Calculations with PBEsol in VASP supplied the density of states near the Fermi level and work function shown for the 10 films that contain titanium in this table. The geometries are taken from an earlier relaxation carried out with PBE.

| crystal | crystal structure | film | DOS within 0.2 eV of the Fermi level (states/eV per atom) | work function (eV) |
|---|---|---|---|---|
| ZrTiC2(001) | – | 9 Å, Ti at the surface | 0.15 | 4.75 |
| TiVCo2Si2(010) | P2_1/m | 5.5 Å | 1.35 | 4.73 |
| TiVSi4(010) | Amm2 | 8.7 Å | 0.59 | 4.49 |
| TiRu(110) | CsCl type | 6.5 Å | 0.77 | 4.67 |
| TiPtSiGe(100) | Pmn2_1 | 5.4 Å | 0.69 | 4.58 |
| TiMoC(11-20) | P3m1 | 7.5 Å | 0.79 | 3.59 |
| TiAlAgRu(110) | F-43m | 8.9 Å | 0.85 | 4.53 |
| KTiS2(11-20) | R-3m | 7.3 Å | 0.50 | 3.00 |
| TiTaN2(10-10) | P-3m1 | 10.2 Å | 0.49 | 4.16 |
| ZrTiSi2(100) | – | 7 Å, Zr at the surface | 0.59 | 3.64 |

No consistent pattern links the density of states near the Fermi level to the work function among these crystals. The density of states near the Fermi level ranges from 0.15 states/eV per atom for ZrTiC2(001) to 1.35 states/eV per atom for TiVCo2Si2(010). A near match in work function (4.73 eV for TiVCo2Si2(010), 4.67 eV for TiRu(110)) does not carry over to the density of states near the Fermi level, which is 1.35 states/eV per atom for TiVCo2Si2(010) and 0.77 states/eV per atom for TiRu(110).